Calculations with CHGNet 0.3.0, performed in the chgnet package, provide the bulk modulus and lattice parameter a of the 12 crystals of the Cu3Au type gathered in the following table. The mean atomic mass is not a result of the calculations but follows directly from the chemical formula.

| crystal | mean atomic mass (u) | bulk modulus (GPa) | a (Å) |
|---|---|---|---|
| Ru3Mo | 100 | 268.24 | 3.861 |
| NbIr3 | 167 | 261.18 | 3.935 |
| NbRh3 | 100 | 237.25 | 3.909 |
| Ni3Si | 51 | 216.83 | 3.496 |
| NbCo3 | 67 | 211.31 | 3.652 |
| ZnPt3 | 163 | 208.63 | 3.934 |
| Pt3Pb | 198 | 181.03 | 4.133 |
| Au3Pt | 196 | 161.78 | 4.117 |
| LaPd3 | 115 | 103.84 | 4.231 |
| YIn3 | 108 | 48.23 | 4.651 |
| LuMg3 | 62 | 46.13 | 4.617 |
| LaIn3 | 121 | 45.25 | 4.794 |

The bulk modulus ranges from 45.25 GPa for LaIn3 to 268.24 GPa for Ru3Mo. On the whole, the bulk modulus is lower where the lattice parameter a is larger, although the trend is not strict. Not every pair follows this pattern. Although NbIr3 has a larger lattice parameter a than NbCo3, 3.935 Å versus 3.652 Å, its bulk modulus of 261.18 GPa is higher than that of NbCo3, which is 211.31 GPa. The comparison of Ru3Mo with Ni3Si gives a further case of this kind. With a lattice parameter a of 3.861 Å, Ru3Mo lies above Ni3Si at 3.496 Å, and still its bulk modulus (268.24 GPa) is higher than that of Ni3Si (216.83 GPa). The series NbCo3 211.31 GPa, NbRh3 237.25 GPa, NbIr3 261.18 GPa shows the bulk modulus rising at every step as one element descends its group.